**Exercise: mean nearest-neighbour distance, density of states near the Fermi level and formation energy for a set of crystals of space group Pmm2**

The mean nearest-neighbour distance, density of states near the Fermi level and formation energy of 10 crystals of space group Pmm2 appear in the table that follows. They come from calculations with PBEsol, carried out in Quantum ESPRESSO 7.5. The mean atomic mass is not a result of the calculations. It follows directly from the chemical formula.

```
crystal,mean nearest-neighbour distance (Å),DOS within 0.2 eV of the Fermi level (states/eV per atom),formation energy (eV/atom),mean atomic mass (u)
GaNi3Ag3Bi,2.5626,0.6,0.1246,97.3
Cu3Ag3Sn2,2.7462,0.3,0.0334,94.0
Fe2NiPt,2.5317,0.9,-0.0930,91.4
HfAlCoCu,2.4571,0.7,-0.1527,82.0
TaVP2,2.4221,0.2,-0.9367,73.5
AlIn3SbN3,2.1353,0.1,-0.0032,66.9
ZrHfNb2N4,2.2088,0.4,-1.6122,63.9
MnFeNi5Ru,2.4661,1.1,-0.0103,63.2
MnFe3,2.3850,1.1,-0.0386,55.6
GaBAsN,1.8221,0.4,-0.1157,42.4
```

Crystals with a higher mean atomic mass tend, on the whole, to have a larger mean nearest-neighbour distance as well. Compare TaVP2 with MnFeNi5Ru: TaVP2 has the higher mean atomic mass, 73.5 u as against 63.2 u, and yet its mean nearest-neighbour distance (2.4221 Å) is smaller than that of MnFeNi5Ru (2.4661 Å). Likewise, AlIn3SbN3 has a higher mean atomic mass than MnFe3 (66.9 u and 55.6 u respectively), while its mean nearest-neighbour distance is smaller (2.1353 Å and 2.3850 Å). No crystal in the table exceeds the mean nearest-neighbour distance of Cu3Ag3Sn2, which is 2.7462 Å, and none falls below that of GaBAsN, which is 1.8221 Å.